## Aluminium vacancies: maximum atomic spin moment and maximum gap near the Fermi level

The 6 aluminium vacancies in the table are listed with their maximum atomic spin moment and maximum gap near the Fermi level. These were obtained from calculations with LDA in SIESTA. The crystal structures had been relaxed with r2SCAN beforehand.

| crystal | crystal structure | defect | max. spin moment of an atom (μB) | max. gap near the Fermi level (eV) |
|---|---|---|---|---|
| AlGaO3 | R32 | Al vacancy, cell of 39 atoms | 0.49 | 3.785 |
| Sc2AlInO6 | R3 | Al vacancy, cell of 39 atoms | 0.45 | 3.519 |
| TaAlO4 | C2/m | Al vacancy, cell of 35 atoms | 0.71 | 3.363 |
| Na7Al3O8 | P-1 | Al vacancy (site 3 of 3), cell of 35 atoms | 0.83 | 2.566 |
| ScAlN2 | R3m | Al vacancy, cell of 27 atoms | 0.71 | 2.160 |
| Sc3Al4GaN8 | Cm | Al vacancy (site 1 of 4), cell of 31 atoms | 0.39 | 1.966 |

Between the maximum atomic spin moment and the maximum gap near the Fermi level there is no clear relation in this data. Highest value of maximum gap near the Fermi level: the Al vacancy in AlGaO3, 3.785 eV. Lowest value: the Al vacancy in Sc3Al4GaN8, 1.966 eV. For the 3 crystals that contain scandium, the maximum gap near the Fermi level averages 2.548 eV, compared with 3.238 eV for all others.